**Density, refractive index at 589 nm, median optical transition energy and band gap across crystals of space group Cc that contain sulfur**

Here 7 crystals of space group Cc that contain sulfur appear with their density, refractive index at 589 nm, median optical transition energy and band gap, each computed with r2SCAN using VASP.

```
crystal	density (g/cm³)	refractive index at 589 nm	median optical transition energy (eV)	band gap (eV)
Ga2S3	3.57	2.59	6.50	2.3
AlGaTeSeS	4.07	2.73	5.76	2.3
Al2TeSeS	3.57	2.57	6.06	3.0
Ga2TeSeS	4.56	2.89	5.38	2.2
GaInS3	3.80	2.61	6.23	1.8
In2S3	4.11	2.66	5.97	2.1
Cu2GeS3	4.48	3.03	3.43	0.4
```

Cu2GeS3 has the highest refractive index at 589 nm in the table, 3.03, and Al2TeSeS the lowest, 2.57. Crystals with a higher density mostly have a higher refractive index at 589 nm as well. Ga2TeSeS and Cu2GeS3 go against this tendency: Ga2TeSeS has the higher density (4.56 g/cm³ against 4.48 g/cm³), yet its refractive index at 589 nm is lower (2.89 against 3.03).